## Crystals of four elements: effective electron mass, effective hole mass and minimum direct gap

The table lists effective electron mass, effective hole mass and minimum direct gap for 6 crystals of four elements. All values were calculated with TM in VASP. Before these calculations, the structures had been relaxed with HSE06. Calculations of this kind leave one question open: can all these crystals be made? Some exist only on paper.

```
crystal             electron mass (mₑ)  hole mass (mₑ)  minimum direct gap (eV)
ZnAlSbTe (R3m)                   0.133           0.213                     1.37
B8SbAsP6 (Amm2)                  0.302           0.279                     1.09
Mg2ZnCdSe4 (I-42m)               0.158           0.389                     1.88
GaBiTeO6 (P312)                  0.470           0.604                     2.76
SrAlGaS4 (P4/nbm)                0.406           0.926                     3.17
ScZrTaO6 (P4_2nm)                1.395           2.052                     3.56
```

Compare effective hole mass and minimum direct gap. In most cases, the crystal with the larger effective hole mass also has the larger minimum direct gap. The tendency does not hold for B8SbAsP6 and ZnAlSbTe. The effective hole mass is 0.279 mₑ for B8SbAsP6 and 0.213 mₑ for ZnAlSbTe. The minimum direct gap is 1.09 eV for B8SbAsP6 and 1.37 eV for ZnAlSbTe, so smaller for B8SbAsP6. ScZrTaO6 has the largest minimum direct gap, at 3.56 eV. B8SbAsP6 has the smallest, at 1.09 eV.